Computed mean nearest-neighbour distance, work function and density of states near the Fermi level for films with (010) faces

The table below lists the mean nearest-neighbour distance, work function and density of states near the Fermi level of 19 films with (010) faces, all calculated with r2SCAN in the unnamed code.

```
crystal           crystal structure                     film  mean nearest-neighbour distance (Å)  work function (eV)  DOS within 0.2 eV of the Fermi level (states/eV per atom)
Ni2Pd3PtSi3(010)               Amm2                    5.3 Å                               2.3074               4.636                                                        0.3
CoNiSi2(010)                 Pmc2_1                   23.0 Å                               2.2457               4.165                                                        0.3
MgAl5(010)                     C2/m                    8.8 Å                               2.7487               3.667                                                        0.4
HfTaNbC3(010)                  Imm2                   11.2 Å                               2.1911               3.344                                                        0.4
AuPdSn8(010)                   C222                   11.5 Å                               2.7802               4.133                                                        0.4
TiAl2(010)                     Cmmm                   18.2 Å                               2.7191               4.340                                                        0.4
NbWO4(010)                     Cmmm                   10.6 Å                               1.9571               4.582                                                        0.4
InSn(010)                      C2/m                    8.4 Å                               3.2086               4.011                                                        0.5
WP2(010)                       C2/m                    4.7 Å                               2.3906               4.984                                                        0.5
NiPdSi2(010)                 Pmc2_1                    5.9 Å                               2.3282               4.253                                                        0.6
Ti2SiGe(010)                      –   7 Å, Ge at the surface                               2.6284               4.021                                                        0.7
Nb2AsP(010)                    Imm2                    8.5 Å                               2.5206               4.615                                                        0.7
TiNbO4(010)                    Cmmm                    6.7 Å                               1.9097               4.042                                                        0.7
ScNb2VB4(010)                  Amm2                    5.0 Å                               2.0321               3.839                                                        0.7
TaNb3Ru4(010)                     –  12 Å, Nb at the surface                               2.6287               4.435                                                        0.8
NiSb2(010)                     Pnnm                    6.3 Å                               2.4960               4.438                                                        0.8
HfCoNiSi2(010)                 C2/m                    5.5 Å                               2.3053               4.647                                                        0.8
TiNbB2(010)                    Amm2                    4.9 Å                               2.0365               3.955                                                        0.9
Ti5Nb(010)                       Cm                    8.5 Å                               2.7345               3.424                                                        1.1
```

WP2(010) has the largest work function in the table, 4.984 eV, and HfTaNbC3(010) the smallest work function, 3.344 eV. Knowing the work function of a crystal in this table tells one little about its mean nearest-neighbour distance. With a work function of 4.021 eV, Ti2SiGe(010) nearly matches TiNbO4(010) at 4.042 eV, yet the two part company on mean nearest-neighbour distance, with 2.6284 Å and 1.9097 Å.